Calculated surface energy, density of states near the Fermi level and net spin moment per atom across films with (10-10) faces

The table below lists the surface energy, density of states near the Fermi level and net spin moment per atom of 9 films with (10-10) faces, all calculated with PBE in VASP.

```
crystal             crystal structure    film  surface energy (J/m²)  DOS within 0.2 eV of the Fermi level (states/eV per atom)  net moment per atom (μB)
TaCo2(10-10)                 P6_3/mmc  12.4 Å                   2.73                                                       1.42                     0.149
Ni2Pd(10-10)                CdI2 type   9.1 Å                   1.72                                                       1.63                     0.558
Mn3Ga2InNi6(10-10)              P-3m1  10.8 Å                   1.66                                                       0.70                     1.059
MnPtTe2(10-10)                  P-3m1   7.4 Å                   0.22                                                       0.38                     1.212
FePd(10-10)                      R-3m   4.7 Å                   1.56                                                       0.80                     1.672
Co(10-10)                         hcp   6.5 Å                   2.28                                                       1.00                     1.710
FePt(10-10)                      R-3m   3.9 Å                   1.79                                                       0.98                     1.761
FeNi(10-10)                      R-3m   3.6 Å                   2.21                                                       1.21                     1.819
Fe2Ni(10-10)                    P-3m1  10.5 Å                   2.15                                                       1.08                     2.025
```

There is a general tendency for the density of states near the Fermi level to be higher in crystals whose surface energy is higher. Exceptions exist. Take Co(10-10): its surface energy, 2.28 J/m², is higher than that of Ni2Pd(10-10), 1.72 J/m². Yet its density of states near the Fermi level, 1.00 states/eV per atom, is lower than that of Ni2Pd(10-10), 1.63 states/eV per atom. For surface energy, the extremes are TaCo2(10-10) (2.73 J/m²), with the highest value, and MnPtTe2(10-10) (0.22 J/m²), with the lowest value.